### Calculated volume per atom and lattice parameter c of crystals of space group I4/m that contain nitrogen

For 6 crystals of space group I4/m that contain nitrogen, SIESTA calculations at the optB88-vdW level give the volume per atom and lattice parameter c shown below. Unlike the other columns, mean atomic mass is taken from the formula rather than calculated.

```
crystal  volume per atom (Å³)  mean atomic mass (u)   c (Å)
Sc4GaN5                  11.2                 31.96  4.4902
Sc4AlN5                  11.0                 27.68  4.4681
ZrHf4N5                  11.9                 87.52  4.5632
ZrW4N5                   11.0                 89.66  4.4745
YSc4N5                   12.2                 33.88  4.6120
ZrTi4N5                  10.2                 35.27  4.3539
```

The volume per atom is largest for YSc4N5, at 12.2 Å³, and smallest for ZrTi4N5, at 10.2 Å³. As volume per atom rises, lattice parameter c mostly rises too.